The table lists the density, Debye temperature, elastic constant C13 and shear modulus of 8 crystals of space group P-4m2, calculated with PET-OMat-S in UPET 0.3.1.

| crystal | density (g/cm³) | elastic Debye temperature (K) | C13 (GPa) | shear modulus (GPa) |
|---|---|---|---|---|
| GeSn4C3 | 6.279 | 322.8 | 67.2 | 43 |
| Co2Ni3Cu3 | 9.017 | 424.6 | 150.4 | 73 |
| NbFeN2 | 6.255 | 290.6 | 81.5 | 24 |
| InAlSb2 | 4.817 | 222.2 | 33.1 | 22 |
| NbPt2Mo5 | 12.502 | 326.4 | 157.6 | 75 |
| InAuP2 | 6.678 | 198.5 | 52.9 | 19 |
| Hf2TiVMo8 | 9.762 | 313.4 | 169.4 | 57 |
| Si7Ge | 2.691 | 559.9 | 53.6 | 59 |

The elastic constant C13 ranges from 33.1 GPa for InAlSb2 to 169.4 GPa for Hf2TiVMo8. As a tendency, a higher density goes with a higher elastic constant C13. A few crystals may depart from it. Compare InAuP2 with NbFeN2: the density is higher for InAuP2 (6.678 g/cm³) than for NbFeN2 (6.255 g/cm³), while the elastic constant C13 of InAuP2 (52.9 GPa) is lower than that of NbFeN2 (81.5 GPa). This is an exception to the tendency.